Computed transverse speed of sound and Young's modulus for a set of crystals that contain calcium

Calculations with MACE-MPA-0 in MACE gave the transverse speed of sound and Young's modulus of the 11 crystals that contain calcium shown below. The column of mean atomic mass derives from composition alone.

```
crystal    structure  transverse speed of sound (km/s)  mean atomic mass (u)  Young's modulus (GPa)
CaY2Se4       spinel                               1.4                    76                   21.8
Ba2CaAs2      Cmc2_1                               1.8                    93                   36.4
Ca3GeS          Pnma                               2.7                    45                   49.9
Ca4SeCI2        C2/m                               2.5                    63                   56.0
CaZrSb2         R-3m                               2.4                    94                   78.5
Ca3GeSe4        Pmmm                               2.8                    64                   78.7
Ca2ScNbO6       Pmm2                               3.1                    31                   93.0
CaHfMoO6        P312                               2.8                    46                  113.2
CaTiSeO2      P4/mmm                               3.7                    40                  142.8
Ca2GaOsO6      Fm-3m                               3.2                    44                  163.8
Ca2ScRuO6       C2/m                               3.8                    32                  165.1
```

No crystal in the table exceeds the transverse speed of sound of Ca2ScRuO6, which is 3.8 km/s. None falls below that of CaY2Se4, which is 1.4 km/s. Crystals with a higher transverse speed of sound tend to have a higher Young's modulus as well. Ca3GeS and CaZrSb2 depart from this. Ca3GeS has the higher transverse speed of sound (2.7 km/s against 2.4 km/s), yet its Young's modulus is lower (49.9 GPa against 78.5 GPa). Dividing the table by whether the crystals contain oxygen gives 5 crystals with a mean transverse speed of sound of 3.3 km/s and a remainder with a mean of 2.3 km/s.